## Computed elastic constant C11 and mean nearest-neighbour distance of crystals of space group Pm-3m

We calculated the elastic constant C11 and mean nearest-neighbour distance of 17 crystals of space group Pm-3m. The method was r2SCAN, and the program was the unnamed code. The results are in the table. No calculation was needed for the mean atomic mass. The formula fixed it.

```
crystal	C11 (GPa)	mean atomic mass (u)	mean nearest-neighbour distance (Å)
GaCd3C	84.5	84	2.4974
Ca3GeAs	85.5	54	2.9617
Ca3SnO	120.6	51	2.6079
CaSn3Se4	129.8	89	3.0023
Y3MgN	130.3	61	2.6419
Sn3PbSe4	133.2	110	3.0284
Sn3PbS4	141.1	86	2.9271
Ti3SnC	179.3	55	2.2901
La4Se3S	185.8	103	3.0278
YAl3N4	387.0	28	2.1795
Al3InN4	391.5	31	2.1245
Ti3InN4	445.0	39	2.1797
Sc3ZrN4	471.4	35	2.2581
GdB6	488.4	32	1.8293
Sc3NbN4	509.1	35	2.2262
Hf3NbC4	558.9	85	2.2981
ZrV3N4	616.0	38	2.1288
```

The elastic constant C11 was highest for ZrV3N4 (616.0 GPa) and lowest for GaCd3C (84.5 GPa). We saw a tendency in the table. Where the mean nearest-neighbour distance was larger, the elastic constant C11 was mostly lower. Compare La4Se3S with GaCd3C. The mean nearest-neighbour distance of La4Se3S was 3.0278 Å, that of GaCd3C was 2.4974 Å. The elastic constant C11 came to 185.8 GPa and 84.5 GPa. So the elastic constant C11 of La4Se3S was higher, against the tendency. Another case went against the trend. We compared Hf3NbC4 with YAl3N4. The mean nearest-neighbour distance was larger for Hf3NbC4 (2.2981 Å against 2.1795 Å). The elastic constant C11 of Hf3NbC4 was higher than that of YAl3N4, though (558.9 GPa against 387.0 GPa). Ti3SnC and Hf3NbC4 had nearly the same mean nearest-neighbour distance, 2.2901 Å and 2.2981 Å. Their elastic constant C11 differed clearly: 179.3 GPa against 558.9 GPa.